Mean nearest-neighbour distance, work function, density of states near the Fermi level and surface energy of films with (100) faces that contain tungsten

The table lists the mean nearest-neighbour distance, work function, density of states near the Fermi level and surface energy of 10 films with (100) faces that contain tungsten, calculated with r2SCAN in VASP.

| crystal | crystal structure | film | mean nearest-neighbour distance (Å) | work function (eV) | DOS within 0.2 eV of the Fermi level (states/eV per atom) | surface energy (J/m²) |
|---|---|---|---|---|---|---|
| TiW(100) | Cmmm | 6.3 Å | 2.64 | 3.79 | 1.601 | 2.89 |
| TaW(100) | Cmmm | 9.6 Å | 2.70 | 3.98 | 1.143 | 3.71 |
| IrW(100) | Pmma | 6.7 Å | 2.66 | 5.14 | 0.905 | 2.92 |
| NbWSi4(100) | Cmmm | 6.9 Å | 2.56 | 4.18 | 0.770 | 2.27 |
| W6Mo(100) | C2/m | 9.0 Å | 2.60 | 4.26 | 0.633 | 3.70 |
| W2MoSi6(100) | Fmmm | 6.8 Å | 2.54 | 4.26 | 0.631 | 2.38 |
| NbWGe4(100) | C2/m | 12.5 Å | 2.68 | 4.33 | 0.490 | 1.43 |
| Ta3WN4(100) | Imm2 | 7.3 Å | 2.13 | 4.69 | 0.489 | 2.94 |
| TiWO4(100) | Pmn2_1 | 7.1 Å | 1.88 | 3.56 | 0.394 | 1.60 |
| TaWN2(100) | Imm2 | 8.7 Å | 2.13 | 4.61 | 0.317 | 2.42 |

Most crystals with a larger mean nearest-neighbour distance also show a higher density of states near the Fermi level. Compared with NbWSi4(100), NbWGe4(100) goes against the tendency. Its mean nearest-neighbour distance is larger (2.68 Å against 2.56 Å), but its density of states near the Fermi level is lower (0.490 states/eV per atom against 0.770 states/eV per atom). Of all entries, TaW(100) has the largest mean nearest-neighbour distance (2.70 Å) and TiWO4(100) the smallest mean nearest-neighbour distance (1.88 Å).